Properties of point defects in crystals that contain hafnium: change in volume per atom, maximum gap near the Fermi level and distance to the site's neighbours

Calculations with r2SCAN in VASP supplied the change in volume per atom, maximum gap near the Fermi level and distance to the site's neighbours shown below for 14 point defects in crystals that contain hafnium.

<table>
<tr><th>crystal</th><th>crystal structure</th><th>defect</th><th>change in volume (%)</th><th>max. gap near the Fermi level (eV)</th><th>mean distance to neighbours (Å)</th></tr>
<tr><td>HfTi2GeO8</td><td>P3</td><td>4.17% N</td><td>0.7</td><td>2.7</td><td>1.96</td></tr>
<tr><td>ZrHfO4</td><td>Pmn2_1</td><td>Ti-doped, cell of 24 atoms</td><td>−2.5</td><td>3.1</td><td>1.99</td></tr>
<tr><td>HfSiC2</td><td>P6_3mc</td><td>6.25% N</td><td>−0.8</td><td>1.2</td><td>2.00</td></tr>
<tr><td>HfTiAl4O10</td><td>Amm2</td><td>5% N</td><td>0.4</td><td>2.4</td><td>2.10</td></tr>
<tr><td>Hf2Si3C5</td><td>P3m1</td><td>Zr-doped, cell of 40 atoms</td><td>0.2</td><td>1.5</td><td>2.12</td></tr>
<tr><td>SrHfO3</td><td>cubic perovskite</td><td>Bi-doped, cell of 40 atoms</td><td>2.1</td><td>1.3</td><td>2.14</td></tr>
<tr><td>HfO2</td><td>Pca2_1</td><td>Zr-doped, cell of 24 atoms</td><td>0.5</td><td>4.7</td><td>2.16</td></tr>
<tr><td>Ba2HfO4</td><td>I4/mmm</td><td>Lu-doped, cell of 35 atoms</td><td>1.4</td><td>3.7</td><td>2.17</td></tr>
<tr><td>Hf2SiSnO8</td><td>Pmmm</td><td>Bi-doped, cell of 36 atoms</td><td>2.0</td><td>1.8</td><td>2.22</td></tr>
<tr><td>HfSiO4</td><td>I4_1/amd</td><td>Na-doped, cell of 36 atoms</td><td>2.3</td><td>4.6</td><td>2.35</td></tr>
<tr><td>Hf3N4</td><td>I-43d</td><td>Bi-doped, cell of 28 atoms</td><td>3.2</td><td>0.5</td><td>2.45</td></tr>
<tr><td>HfNiSn</td><td>half-Heusler</td><td>Sb-doped, cell of 24 atoms</td><td>−0.1</td><td>0.5</td><td>2.61</td></tr>
<tr><td>BaSrHfTiO6</td><td>F-43m</td><td>La-doped, cell of 40 atoms</td><td>−0.5</td><td>3.1</td><td>2.77</td></tr>
<tr><td>Hf4CoIr3Sb4</td><td>P-43m</td><td>Te-doped, cell of 24 atoms</td><td>0.3</td><td>1.3</td><td>2.97</td></tr>
</table>

With a distance to the site's neighbours of 1.99 Å, Ti-doped ZrHfO4 nearly matches HfSiC2 with 6.25% N (2.00 Å). Its maximum gap near the Fermi level of 3.1 eV, however, is clearly different from the 1.2 eV of HfSiC2 with 6.25% N. The values give no sign of a systematic link between the distance to the site's neighbours and the maximum gap near the Fermi level. A mean maximum gap near the Fermi level of 3.0 eV is found for the 9 crystals that contain oxygen, and one of 1.0 eV for the remainder.